## Comparing crystals of space group P4/mmm that contain copper by basal-plane phonon-limited resistivity at 300 K and product of resistivity and mean free path

For 14 crystals of space group P4/mmm that contain copper we calculated the basal-plane phonon-limited resistivity at 300 K and product of resistivity and mean free path with r2SCAN in the unnamed plane-wave code, and the results are in the table below.

| crystal | basal-plane phonon-limited resistivity at 300 K (μΩ cm) | resistivity × mean free path (×10⁻¹⁶ Ω m²) |
|---|---|---|
| AlCu3 | 4.1 | 7.2 |
| In4NiCu | 5.1 | 10.0 |
| NiCu2Pt | 5.7 | 7.1 |
| AlNiCu2 | 6.2 | 7.7 |
| Al3CuRu2 | 6.5 | 13.3 |
| Al3NiCu2 | 6.8 | 12.5 |
| InNiCu2 | 7.2 | 8.0 |
| Al2CuRu | 7.9 | 12.1 |
| TaAl2Cu | 8.0 | 15.7 |
| TaCo2Cu | 9.9 | 33.5 |
| InNi2Cu | 10.5 | 15.7 |
| AlNi2Cu | 10.8 | 18.1 |
| AlCuRh2 | 14.9 | 8.1 |
| Y3Zn2Cu | 47.7 | 14.0 |

On the whole, the basal-plane phonon-limited resistivity at 300 K and the product of resistivity and mean free path go up together: a higher basal-plane phonon-limited resistivity at 300 K tends to come with a larger product of resistivity and mean free path. AlCuRh2 and Al3CuRu2 do not follow this. The basal-plane phonon-limited resistivity at 300 K of AlCuRh2 is higher (14.9 μΩ cm versus 6.5 μΩ cm), but its product of resistivity and mean free path of 8.1 ×10⁻¹⁶ Ω m² is smaller than the 13.3 ×10⁻¹⁶ Ω m² of Al3CuRu2. Of all crystals in the table, TaCo2Cu has the largest product of resistivity and mean free path (33.5 ×10⁻¹⁶ Ω m²) and NiCu2Pt the smallest product of resistivity and mean free path (7.1 ×10⁻¹⁶ Ω m²).